**Calculated density of states near the Fermi level and mean nearest-neighbour distance for films with (001) faces**

The table below lists 11 films with (001) faces. For each crystal it gives the density of states near the Fermi level and mean nearest-neighbour distance. All values were calculated with LDA in CP2K.

| crystal | crystal structure | film | DOS within 0.2 eV of the Fermi level (states/eV per atom) | mean nearest-neighbour distance (Å) |
|---|---|---|---|---|
| AlNi3Si2(001) | – | 8 Å, Al at the surface | 0.435 | 2.24 |
| Cu(001) | fcc | 10.7 Å | 0.279 | 2.48 |
| Al(001) | fcc | 12.1 Å | 0.398 | 2.80 |
| NiB(001) | Cmcm | 10.4 Å | 0.273 | 1.91 |
| Mo2C(001) | Pbcn | 10.4 Å | 0.709 | 2.06 |
| In2Ni3Bi2(001) | C2/m | 5.1 Å | 0.581 | 2.50 |
| ZrN(001) | rock salt | 9.1 Å | 0.438 | 2.19 |
| AlIn2As3(001) | – | 8 Å, In at the surface | 0.427 | 2.65 |
| TiSiGe(001) | C2/c | 10.9 Å | 0.619 | 2.52 |
| AlNi3CuSn(001) | – | 13 Å, Al at the surface | 0.554 | 2.40 |
| MgZnCuO3(001) | – | 9 Å, Cu at the surface | 0.656 | 2.01 |

Does the mean nearest-neighbour distance depend on the density of states near the Fermi level here? The table gives no clear sign of it. Let us start with the density of states near the Fermi level. Mo2C(001) has the highest density of states near the Fermi level in the table, at 0.709 states/eV per atom. NiB(001) has the lowest, at 0.273 states/eV per atom.